Crystals of space group P-3m1 that contain tin, product of resistivity and mean free path, basal-plane phonon-limited resistivity at 300 K and c-axis Drude plasma energy

Calculated product of resistivity and mean free path, basal-plane phonon-limited resistivity at 300 K and c-axis Drude plasma energy of 9 crystals of space group P-3m1 that contain tin are given below. Method: PBEsol. Program: unnamed code.

```
crystal   resistivity × mean free path (×10⁻¹⁶ Ω m²)  basal-plane phonon-limited resistivity at 300 K (μΩ cm)  c-axis Drude plasma energy (eV)
Ag2AuSn                                          8.8                                                        8                            7.737
CuAuSn2                                          9.8                                                        7                            6.938
CuPdSn2                                         10.3                                                        7                            6.237
AgAuSn2                                         10.9                                                       10                            6.177
AuRhSn2                                         10.2                                                        9                            5.015
NiPdSn2                                          9.2                                                        6                            4.742
CoAuSn2                                         10.2                                                        8                            3.704
CaGe2Sn2                                        22.6                                                       27                            2.992
SrSi2Sn2                                        25.6                                                       18                            2.360
```

In most cases, the higher the basal-plane phonon-limited resistivity at 300 K, the larger the product of resistivity and mean free path. Ag2AuSn and CuAuSn2 depart from this. The basal-plane phonon-limited resistivity at 300 K of Ag2AuSn is higher (8 μΩ cm against 7 μΩ cm), but its product of resistivity and mean free path is smaller (8.8 ×10⁻¹⁶ Ω m² against 9.8 ×10⁻¹⁶ Ω m²).